Using Quantum ESPRESSO with PBEsol, I calculated the band gap and formation energy of 8 crystals that contain oxygen, and these are the values.

| crystal | band gap (eV) | formation energy (eV/atom) |
|---|---|---|
| InAgO (Cmme) | 0.0 | -0.2980 |
| AlGaSiO (P3m1) | 0.0 | -0.4910 |
| GaCd2AgO4 (P2/m) | 0.0 | -0.9927 |
| Zn2CdO3 (R3) | 0.2 | -1.2867 |
| CrCoO4 (Pnma) | 0.0 | -1.4699 |
| HfTiW2N4O4 (Cm) | 1.0 | -1.6991 |
| TiCoCuO4 (Imma) | 0.5 | -1.7974 |
| LiAl5O8 (Pmna) | 4.9 | -3.0219 |

As a tendency, the crystals whose band gap is larger have a lower formation energy. One exception is Zn2CdO3: its band gap is larger than that of CrCoO4 (0.2 eV against 0.0 eV), yet its formation energy is higher (-1.2867 eV/atom against -1.4699 eV/atom). The highest formation energy I found is that of InAgO (-0.2980 eV/atom). The lowest formation energy is that of LiAl5O8 (-3.0219 eV/atom).